# Density and lattice parameter c of crystals of space group P2/m that contain selenium

This page collects calculated density and lattice parameter c for 7 crystals of space group P2/m that contain selenium. The calculations used PBEsol in SIESTA 5.4.2.

```json
[
  {"crystal": "Cd6Te5Se", "density (g/cm³)": 7.29, "c (Å)": 10.36},
  {"crystal": "La4Se3O3", "density (g/cm³)": 6.19, "c (Å)": 8.63},
  {"crystal": "Pb6Te5Se", "density (g/cm³)": 8.22, "c (Å)": 11.11},
  {"crystal": "ScGaSeS2", "density (g/cm³)": 3.96, "c (Å)": 7.93},
  {"crystal": "NaSbTeSe", "density (g/cm³)": 5.08, "c (Å)": 7.73},
  {"crystal": "ScInTe2Se", "density (g/cm³)": 6.06, "c (Å)": 9.39},
  {"crystal": "ScInSeS2", "density (g/cm³)": 4.46, "c (Å)": 8.10}
]
```

Of all entries, Pb6Te5Se has the largest lattice parameter c, 11.11 Å. NaSbTeSe has the smallest one, 7.73 Å. The lattice parameter c tends to follow the density. Higher values of one mostly come with higher values of the other.

The tendency does not hold for La4Se3O3 compared with ScInTe2Se. La4Se3O3 has the higher density, 6.19 g/cm³ against 6.06 g/cm³. Its lattice parameter c of 8.63 Å is still smaller than the 9.39 Å of ScInTe2Se. The mean lattice parameter c is 9.65 Å for the 4 crystals that contain tellurium. It is 8.22 Å for all other entries.